## Calculated band gaps for crystals of space group I-42d

VASP was used to calculate band gaps at the HSE06 level for 14 crystals of space group I-42d, and the table reports the values obtained. The crystal structures were relaxed beforehand with r2SCAN. The mean atomic mass follows from the chemical formula and is therefore not an output of the calculations.

| crystal | band gap (eV) | mean atomic mass (u) |
|---|---|---|
| B2CS | 2.237 | 16.4 |
| B2SeC | 1.588 | 28.2 |
| CuSiP2 | 0.000 | 38.4 |
| ZnSiP2 | 2.006 | 38.9 |
| MgCdO2 | 2.670 | 42.2 |
| ScCuS2 | 2.208 | 43.2 |
| CuGeP2 | 0.000 | 49.5 |
| ZnGeP2 | 1.911 | 50.0 |
| MgCdS2 | 3.249 | 50.2 |
| Mg2TeSe | 3.218 | 63.8 |
| MgCdSe2 | 2.538 | 73.7 |
| BeSnSb2 | 0.599 | 92.8 |
| GaCuTe2 | 1.314 | 97.1 |
| MgCdTe2 | 2.374 | 98.0 |

Along MgCdO2 2.670 eV, MgCdS2 3.249 eV, MgCdSe2 2.538 eV, MgCdTe2 2.374 eV, where only one element changes within one group, the band gap rises at some steps and falls at others. Band gap and mean atomic mass do not follow each other in any evident way here. Splitting the table into the 5 crystals that contain magnesium and the remainder gives mean band gaps of 2.810 eV and 1.318 eV, respectively.